In this example we computed the mean nearest-neighbour distance and maximum zone-centre phonon frequency without LO shift of 17 crystals that contain potassium. Every calculation used LDA and was run in CP2K.

```
crystal                   mean nearest-neighbour distance (Å)  max. phonon at Γ, no LO shift (cm⁻¹)
KCuH3 (cubic perovskite)                                 1.95                                1062.7
KBi4IO6 (P6/mmm)                                         2.34                                 658.3
KZn9Co2 (P6/mmm)                                         2.46                                 346.4
KAl9Co2 (P6/mmm)                                         2.48                                 464.0
K4CrCuS4 (I222)                                          2.61                                 357.7
KTiPCl (R3m)                                             2.63                                 321.2
K2GaInSe4 (I-42m)                                        2.67                                 256.9
KLaS2 (R-3m)                                             2.94                                 246.5
KCdSb (P6_3mc)                                           2.98                                 166.2
CsKCa2P2 (Pmmm)                                          3.03                                 268.2
CsKCa2As2 (Pmmm)                                         3.09                                 214.6
KTlBr2 (P-3m1)                                           3.21                                 140.7
CsKCa2Sb2 (Pmmm)                                         3.27                                 192.2
CsKS (half-Heusler)                                      3.30                                 162.7
RbKIBr (R3m)                                             3.32                                 133.9
K3Sb (Fm-3m)                                             3.56                                 122.3
CsKTe (half-Heusler)                                     3.64                                  90.5
```

As a rule, a larger mean nearest-neighbour distance went along with a lower maximum zone-centre phonon frequency without LO shift in this table. The rule was a tendency, and it had exceptions. The trend did not hold for every pair. CsKCa2P2 had the larger mean nearest-neighbour distance (3.03 Å against 2.94 Å), yet its maximum zone-centre phonon frequency without LO shift (268.2 cm⁻¹) was higher than that of KLaS2 (246.5 cm⁻¹).

The tendency did not hold for CsKCa2As2 and KCdSb either. Although CsKCa2As2 had a larger mean nearest-neighbour distance (3.09 Å, compared with 2.98 Å for KCdSb), its maximum zone-centre phonon frequency without LO shift (214.6 cm⁻¹) was higher than that of KCdSb (166.2 cm⁻¹). The mean nearest-neighbour distance increased steadily along the series CsKCa2P2 3.03 Å, CsKCa2As2 3.09 Å, CsKCa2Sb2 3.27 Å, where one element went down its group of the periodic table. The largest mean nearest-neighbour distance in the table belonged to CsKTe, with 3.64 Å, and the smallest to KCuH3, with 1.95 Å.